This entry holds the density of states near the Fermi level and defect formation energy of 8 carbon vacancies, as calculated with r2SCAN in GPAW.

```
crystal    crystal structure                                               defect  DOS within 0.4 eV of the Fermi level (states/eV per atom)  defect formation energy (eV)
TaSiC2                   R3m  C vacancy (next to 3 Si and 1 Ta), cell of 27 atoms                                                        0.3                          1.79
Hf2TiC2N                I4mm  C vacancy (next to 5 Hf and 1 Ti), cell of 29 atoms                                                        0.2                          1.61
TaWC2                   Pmm2   C vacancy (next to 4 Ta and 2 W), cell of 31 atoms                                                        0.5                          1.28
HfTiC2                  R-3m                          C vacancy, cell of 27 atoms                                                        0.2                          1.19
Si7C                   P-4m2                          C vacancy, cell of 31 atoms                                                        0.1                          0.92
YC2                   I4/mmm                          C vacancy, cell of 23 atoms                                                        0.2                          0.65
Si3Ge3SnC               Pmm2                          C vacancy, cell of 31 atoms                                                        0.2                          0.60
TiVC2                   R-3m                          C vacancy, cell of 27 atoms                                                        0.4                          0.14
```

Across these crystals, the density of states near the Fermi level does not follow the defect formation energy in any obvious way.

All defects are taken as neutral. Their energies refer to atoms exchanged with the pure elements.